# Maximum shift of a host atom and outward shift of the neighbours of aluminium vacancies in crystals that contain nickel

The table lists maximum shift of a host atom and outward shift of the neighbours for 6 aluminium vacancies in crystals that contain nickel, calculated with SevenNet-0 in SevenNet 0.13.0.

```
crystal      crystal structure                                                      defect  max. shift of a host atom (Å)  mean outward shift of neighbours (Å)
Al4Ni                     R-3m                  Al vacancy (3-fold site), cell of 34 atoms                           0.05                                 -0.03
Al3NiRh2                 P-3m1                  Al vacancy (8-fold site), cell of 35 atoms                           0.06                                  0.02
Al6Co3NiRu2               Pmmm  Al vacancy (next to 6 Al, 4 Co and 4 Ru), cell of 23 atoms                           0.07                                 -0.01
Al6Co2Ni3Ir             I4/mmm                 Al vacancy (14-fold site), cell of 23 atoms                           0.08                                 -0.01
Al4CoNi3                 Im-3m                                Al vacancy, cell of 31 atoms                           0.08                                  0.04
Al2NiO4                 spinel                                Al vacancy, cell of 27 atoms                           0.26                                  0.21
```

In most pairs, the crystal with the larger maximum shift of a host atom also has the larger outward shift of the neighbours. The tendency does not hold for the Al vacancy in Al6Co2Ni3Ir and the Al vacancy in Al3NiRh2. The maximum shift of a host atom of the Al vacancy in Al6Co2Ni3Ir is larger, at 0.08 Å against 0.06 Å, but its outward shift of the neighbours is smaller: -0.01 Å against 0.02 Å.